**Computed mean nearest-neighbour distance and density across a set of crystals that contain silicon**

This table reports the mean nearest-neighbour distance and density of 10 crystals that contain silicon, calculated with PET-MAD-S 1.6 using UPET. The mean atomic mass is not a calculated result but follows directly from the chemical formula.

```
crystal           mean atomic mass (u)  mean nearest-neighbour distance (Å)  density (g/cm³)
Ta3Si2Ge4 (C222)                 98.84                                 2.60           10.695
HfSiC2 (P-4m2)                   57.65                                 1.98            7.449
YRu2Si2 (I4/mmm)                 69.44                                 2.52            7.021
Au2SiPbS4 (I222)                 94.68                                 2.30            6.495
Si2GeSnO8 (Imm2)                 31.29                                 1.80            5.613
Ti2ZnSi (Pmmm)                   47.30                                 2.73            5.315
NbSiC2 (P3m1)                    36.25                                 1.96            4.909
Si3Ge2SnN8 (Cc)                  32.88                                 1.77            4.554
Rb2SiF6 (Fm-3m)                  34.78                                 1.99            3.501
SrSi6 (Cmcm)                     36.59                                 2.50            3.172
```

Moving to entries with a higher density, one usually finds that the mean atomic mass is higher as well. Compared with SrSi6, Si2GeSnO8 has a higher density (5.613 g/cm³ vs. 3.172 g/cm³) and still a lower mean atomic mass (31.29 u vs. 36.59 u), contrary to the trend. For SrSi6 the mean atomic mass is higher than for Si2GeSnO8, yet the density is lower. This follows from the volumes per atom, 19.2 Å³ for SrSi6 and 9.3 Å³ for Si2GeSnO8: the extra room taken up by each atom of SrSi6 outweighs its greater mass. Another exception concerns HfSiC2 and Au2SiPbS4: HfSiC2 has the higher density of the two (7.449 g/cm³ versus 6.495 g/cm³), yet its mean atomic mass (57.65 u) is lower than that of Au2SiPbS4 (94.68 u). The volume per atom explains why Au2SiPbS4 is less dense than HfSiC2 even though its atoms are heavier. At 24.2 Å³ against 12.9 Å³, the larger room per atom in Au2SiPbS4 lowers its density below that of HfSiC2. Among these crystals, Ta3Si2Ge4 has the highest density, 10.695 g/cm³, and SrSi6 the lowest density, 3.172 g/cm³.